Static permittivity, band gap and electronic permittivity of crystals of three elements

Here 6 crystals of three elements appear with their static permittivity, band gap and electronic permittivity, each computed with LDA+U using the unnamed plane-wave code.

| crystal | structure | static relative permittivity | band gap (eV) | electronic relative permittivity |
|---|---|---|---|---|
| LiYO2 | P6_3/mmc | 19.31 | 3.43 | 3.481 |
| Sr2SnO4 | Cmce | 20.70 | 3.22 | 3.968 |
| YCuO2 | P6_3/mmc | 9.61 | 3.48 | 4.371 |
| YAgO2 | P6_3/mmc | 10.41 | 2.74 | 5.205 |
| YAuO2 | P6_3/mmc | 11.77 | 2.50 | 5.849 |
| MgCdTe2 | Pmc2_1 | 9.27 | 1.47 | 6.930 |

The band gap and the electronic permittivity largely move in opposite directions. YCuO2 and LiYO2 go against this tendency: YCuO2 has the larger band gap (3.48 eV against 3.43 eV), yet its electronic permittivity is higher (4.371 against 3.481). Of all entries, YCuO2 reaches the largest band gap (3.48 eV), while MgCdTe2 stays at the smallest (1.47 eV).